Calculations with PET-MAD-S 1.6 in UPET were carried out for 10 crystals that contain niobium, and the resulting formation energy, density and transverse speed of sound are collected below.

```json
[
  {"crystal": "TiTaNb2 (Heusler)", "formation energy (eV/atom)": 0.023, "density (g/cm³)": 9.615, "transverse speed of sound (km/s)": 1.42},
  {"crystal": "Nb3Al2W3 (Pmm2)", "formation energy (eV/atom)": -0.143, "density (g/cm³)": 11.264, "transverse speed of sound (km/s)": 3.03},
  {"crystal": "TaNb (CsCl type)", "formation energy (eV/atom)": -0.006, "density (g/cm³)": 12.491, "transverse speed of sound (km/s)": 1.45},
  {"crystal": "Hf2Ta2NbC5 (Imm2)", "formation energy (eV/atom)": -0.905, "density (g/cm³)": 12.463, "transverse speed of sound (km/s)": 3.56},
  {"crystal": "NbS (I4_1md)", "formation energy (eV/atom)": -1.101, "density (g/cm³)": 6.597, "transverse speed of sound (km/s)": 3.16},
  {"crystal": "ScNbMo2 (P2/m)", "formation energy (eV/atom)": 0.079, "density (g/cm³)": 7.890, "transverse speed of sound (km/s)": 2.84},
  {"crystal": "TaNbMo2 (Heusler)", "formation energy (eV/atom)": -0.154, "density (g/cm³)": 11.505, "transverse speed of sound (km/s)": 2.53},
  {"crystal": "Ti2TaNbSi8 (Pm)", "formation energy (eV/atom)": -0.479, "density (g/cm³)": 5.720, "transverse speed of sound (km/s)": 4.10},
  {"crystal": "Ta4NbMoC6 (Cm)", "formation energy (eV/atom)": -0.598, "density (g/cm³)": 12.359, "transverse speed of sound (km/s)": 3.34},
  {"crystal": "TiNbSiC (R3m)", "formation energy (eV/atom)": -0.697, "density (g/cm³)": 5.578, "transverse speed of sound (km/s)": 4.32}
]
```

Of the crystals listed, TiNbSiC has the highest transverse speed of sound, at 4.32 km/s, and TiTaNb2 the lowest, at 1.42 km/s. A higher formation energy mostly goes with a lower transverse speed of sound. An exception is seen for Ti2TaNbSi8 and NbS: Ti2TaNbSi8 has the higher formation energy of the two (-0.479 eV/atom against -1.101 eV/atom), yet its transverse speed of sound is higher (4.10 km/s against 3.16 km/s).